The table lists 10 crystals of space group Immm with their shear modulus and transverse speed of sound, calculated with PBEsol in the unnamed code.

| crystal | shear modulus (GPa) | transverse speed of sound (km/s) |
|---|---|---|
| SrY2CoO5 | 61.95 | 3.3 |
| VCo2 | 94.78 | 3.3 |
| Li2PtO2 | 46.18 | 2.4 |
| HfSi2 | 79.61 | 3.1 |
| Sc2GaN3 | 128.39 | 4.9 |
| Li9Bi2Sb | 24.54 | 2.3 |
| V3CN2 | 185.95 | 5.5 |
| Cd3Se2S | 33.46 | 2.2 |
| Al2InFe3Co6 | 94.34 | 3.4 |
| InAs | 27.56 | 2.0 |

A higher shear modulus tends to go with a higher transverse speed of sound in this table. For VCo2 and Al2InFe3Co6, the shear modulus is 94.78 GPa and 94.34 GPa, and the transverse speed of sound is 3.3 km/s and 3.4 km/s. Here the crystal with the higher shear modulus has the lower transverse speed of sound, against the tendency. Among these crystals, Li9Bi2Sb has the lowest shear modulus, 24.54 GPa, while that of V3CN2 is highest, 185.95 GPa.